The table below lists the Young's modulus, bulk modulus and Poisson's ratio of 11 crystals that contain tin, calculated with SevenNet-l3i5 in SevenNet 0.13.0. The calculations give no indication of whether each of these crystals can be produced. Some of them have so far been described only in theory.

```json
[
  {"crystal": "In2CuSn2", "structure": "C2/c", "Young's modulus (GPa)": 22.9, "bulk modulus (GPa)": 49.11, "Poisson's ratio": 0.4224},
  {"crystal": "Sn3PbTe4", "structure": "Pm-3m", "Young's modulus (GPa)": 55.3, "bulk modulus (GPa)": 38.46, "Poisson's ratio": 0.2605},
  {"crystal": "Ni3Ag2AuSn2", "structure": "Pmm2", "Young's modulus (GPa)": 63.3, "bulk modulus (GPa)": 126.94, "Poisson's ratio": 0.4169},
  {"crystal": "Co2NiSn2S2", "structure": "C2/m", "Young's modulus (GPa)": 78.1, "bulk modulus (GPa)": 80.10, "Poisson's ratio": 0.3375},
  {"crystal": "Si5GeSn2", "structure": "Pm", "Young's modulus (GPa)": 81.4, "bulk modulus (GPa)": 70.51, "Poisson's ratio": 0.3076},
  {"crystal": "CoRu2Sn", "structure": "P4_2/mmc", "Young's modulus (GPa)": 93.9, "bulk modulus (GPa)": 213.80, "Poisson's ratio": 0.4268},
  {"crystal": "V12AlSn3", "structure": "Fm-3", "Young's modulus (GPa)": 102.1, "bulk modulus (GPa)": 155.89, "Poisson's ratio": 0.3909},
  {"crystal": "Si3SnC2", "structure": "P321", "Young's modulus (GPa)": 134.9, "bulk modulus (GPa)": 114.66, "Poisson's ratio": 0.3039},
  {"crystal": "GeSnO3", "structure": "cubic perovskite", "Young's modulus (GPa)": 173.9, "bulk modulus (GPa)": 172.81, "Poisson's ratio": 0.3323},
  {"crystal": "ZrHf2SnO8", "structure": "Cmmm", "Young's modulus (GPa)": 232.1, "bulk modulus (GPa)": 200.63, "Poisson's ratio": 0.3072},
  {"crystal": "Hf2SiSnO8", "structure": "Pmmm", "Young's modulus (GPa)": 254.4, "bulk modulus (GPa)": 224.20, "Poisson's ratio": 0.3109}
]
```

The bulk modulus ranges from 38.46 GPa for Sn3PbTe4 to 224.20 GPa for Hf2SiSnO8. A higher bulk modulus mostly goes together with a higher Young's modulus in this table.

The tendency does not hold for Ni3Ag2AuSn2 and Si5GeSn2: with 126.94 GPa the bulk modulus of Ni3Ag2AuSn2 is higher than the 70.51 GPa of Si5GeSn2, while the Young's modulus of Ni3Ag2AuSn2, 63.3 GPa, is lower than that of Si5GeSn2, 81.4 GPa. Among the crystals in the table, 3 contain oxygen. Their mean bulk modulus is 199.21 GPa, while that of the rest is 106.18 GPa.